**Density of states near the Fermi level and work function for a set of films with (11-20) faces: calculated values**

Listed below are 12 films with (11-20) faces together with their density of states near the Fermi level and work function. Each value is the result of a WC calculation performed in GPAW. Prior to these calculations, all structures were relaxed with r2SCAN.

```
crystal         crystal structure    film  DOS within 0.2 eV of the Fermi level (states/eV per atom)  work function (eV)
CaSi2(11-20)                 R-3m   7.6 Å                                                       0.60                 3.5
TaN(11-20)                WC type  13.2 Å                                                       0.37                 4.5
SrAlSi(11-20)               P-6m2  10.6 Å                                                       0.43                 3.6
GePb3C2(11-20)               P3m1   7.8 Å                                                       0.38                 4.1
AgAu(11-20)               WC type   4.3 Å                                                       0.29                 5.0
In2TeSe(11-20)               R-3m   4.2 Å                                                       0.50                 4.9
Si3C(11-20)                  P3m1  10.1 Å                                                       0.14                 4.6
GePb2C(11-20)                 R3m   6.1 Å                                                       0.33                 3.2
PtRu(11-20)               WC type   6.9 Å                                                       1.56                 5.1
Al3NiPt(11-20)               P3m1   8.2 Å                                                       0.37                 4.8
TiTaC(11-20)                 P3m1   7.6 Å                                                       0.77                 3.4
NiTeSe(11-20)                P3m1   7.5 Å                                                       0.59                 4.8
```

Sorting the crystals by work function does not bring out any consistent trend in the density of states near the Fermi level. The largest work function in the table belongs to PtRu(11-20) (5.1 eV), the smallest to GePb2C(11-20) (3.2 eV). The mean work function is 3.8 eV for the 4 crystals that contain carbon and 4.5 eV for all other crystals in the table.